### Computed density, mean nearest-neighbour distance and minimum direct gap across crystals of three elements

I run vdW-DF3-opt2 calculations in Quantum ESPRESSO 7.5 for 12 crystals of three elements, and the table shows the resulting density, mean nearest-neighbour distance and minimum direct gap. The column with the mean atomic mass needs no calculation beyond the formula.

```
crystal	structure	density (g/cm³)	mean nearest-neighbour distance (Å)	minimum direct gap (eV)	mean atomic mass (u)
Cd2SiO4	I4/mmm	7.12	1.9338	1.93	45
ZnSn3O4	Amm2	5.68	2.1082	1.99	61
Zn2HgS3	Imm2	5.52	2.3667	0.80	71
Zn2CdSe3	Imm2	5.38	2.4876	0.72	80
LaSO	Cmce	5.36	2.2994	1.98	62
Sr2SiO4	I4/mmm	5.28	2.0281	4.62	38
CaCu2O2	I4_1/amd	5.09	1.9329	1.44	40
KNbO3	cubic perovskite	4.66	2.1668	2.20	36
Ge2N2O	Cmc2_1	4.55	1.8021	2.77	38
LiNbO3	P4mm	3.90	1.9309	2.63	30
MgSc2Se4	R-3m	3.73	2.5469	1.85	61
MgZnS2	P-4m2	3.03	2.3731	2.49	38
```

The minimum direct gap ranges from 0.72 eV for Zn2CdSe3 up to 4.62 eV for Sr2SiO4. Crystals with a larger minimum direct gap mostly have a lower mean atomic mass, though not without exception. Compare LaSO with CaCu2O2. The minimum direct gap is 1.98 eV for LaSO and 1.44 eV for CaCu2O2. The mean atomic mass is 62 u and 40 u. So LaSO has the larger minimum direct gap and yet the higher mean atomic mass. Of the crystals in the table, 8 contain oxygen. Their mean minimum direct gap is 2.44 eV, against 1.47 eV for the others.